Calculations with CHGNet 0.3.0 in the chgnet package supply the mean nearest-neighbour distance and surface energy of the 17 films with (100) faces that contain oxygen gathered in the following table.

```
crystal,crystal structure,film,mean nearest-neighbour distance (Å),surface energy (J/m²)
SiO2(100),P4_12_12,10.1 Å,1.586,1.89
LiSiNO(100),Pca2_1,5.2 Å,1.686,1.13
SnSiO4(100),Pmn2_1,7.4 Å,1.830,0.96
GeSnO4(100),I-4m2,5.9 Å,1.905,0.54
TiNbO4(100),I-4m2,3.9 Å,1.917,0.44
TiO(100),C2/m,9.7 Å,1.944,0.74
Sr2MgWO6(100),I4/m,5.5 Å,1.962,0.97
Ti4O5(100),I4/m,13.3 Å,2.011,0.52
SrCu2O3(100),Cmmm,6.0 Å,2.012,0.60
SrTiO3(100),I4/mcm,8.3 Å,2.017,0.84
HfO2(100),P4_2/nmc,7.1 Å,2.021,0.76
Sr2TiSnO6(100),I4/m,5.6 Å,2.031,0.72
ZrO2(100),P4_2/nmc,7.2 Å,2.045,0.71
HfSnO4(100),Cmmm,16.9 Å,2.054,0.86
SnO2(100),rutile,9.7 Å,2.059,0.94
In2O3(100),C2/m,11.6 Å,2.112,0.56
CeRuPO(100),P4/nmm,4.0 Å,2.263,0.85
```

Of the crystals listed, CeRuPO(100) has the largest mean nearest-neighbour distance, 2.263 Å, and SiO2(100) the smallest, 1.586 Å. No clear connection between the mean nearest-neighbour distance and the surface energy appears in these data.